# Calculated minimum direct gap, ionisation energy and electron affinity for films with (100) faces

Calculated minimum direct gap, ionisation energy and electron affinity for 16 films with (100) faces are tabulated here. Method: HSE06@PBE, program: GPAW. Relaxation was done separately, with r2SCAN, ahead of these calculations.

| crystal | crystal structure | film | minimum direct gap (eV) | ionisation energy (eV) | electron affinity (eV) |
|---|---|---|---|---|---|
| SiO2(100) | rutile | 4.2 Å | 6.70 | 10.24 | 3.542 |
| CO2(100) | P4_12_12 | 6.0 Å | 7.05 | 9.61 | 2.740 |
| ZrO2(100) | P4_2/nmc | 3.6 Å | 5.52 | 7.30 | 1.892 |
| GaB2N3(100) | Imm2 | 8.2 Å | 3.76 | 6.72 | 3.241 |
| CsAuBr3(100) | I4/mmm | 11.5 Å | 1.66 | 6.71 | 5.095 |
| MgCd2S3(100) | Pmn2_1 | 6.1 Å | 3.15 | 6.71 | 3.556 |
| AlGa2N3(100) | Imm2 | 9.5 Å | 3.32 | 6.61 | 3.370 |
| GaInAg2Se4(100) | I-4 | 12.0 Å | 1.46 | 6.32 | 5.009 |
| Cd3Se2S(100) | I-4m2 | 4.3 Å | 2.73 | 6.32 | 3.588 |
| Al2InP3(100) | Imm2 | 5.9 Å | 1.49 | 5.94 | 4.667 |
| CdBiS2Br(100) | C2/m | 13.3 Å | 1.78 | 5.74 | 3.985 |
| SiGe2(100) | Imma | 5.9 Å, H-capped | 2.18 | 5.00 | 2.815 |
| Pb2SeS(100) | P4/nmm | 8.6 Å | 1.76 | 4.94 | 3.237 |
| Al2B3As5(100) | C2 | 8.2 Å | 1.25 | 4.87 | 3.627 |
| ZrSe2(100) | Pca2_1 | 13.3 Å | 1.97 | 4.56 | 2.823 |
| RbO(100) | Immm | 6.2 Å | 2.26 | 3.36 | 1.104 |

- The ionisation energy is highest for SiO2(100) and lowest for RbO(100), at 10.24 eV and 3.36 eV.
- In most cases a higher ionisation energy comes with a larger minimum direct gap.
- The comparison between GaInAg2Se4(100) and RbO(100) breaks the pattern. The ionisation energy is 6.32 eV for GaInAg2Se4(100) and 3.36 eV for RbO(100), but the minimum direct gap of GaInAg2Se4(100), 1.46 eV, is smaller than the 2.26 eV found for RbO(100).
- A further exception: CsAuBr3(100) has the higher ionisation energy (6.71 eV against 5.00 eV), yet its minimum direct gap is smaller than that of SiGe2(100) (1.66 eV against 2.18 eV).
- The 4 crystals that contain oxygen have a mean ionisation energy of 7.63 eV. The others average 5.87 eV.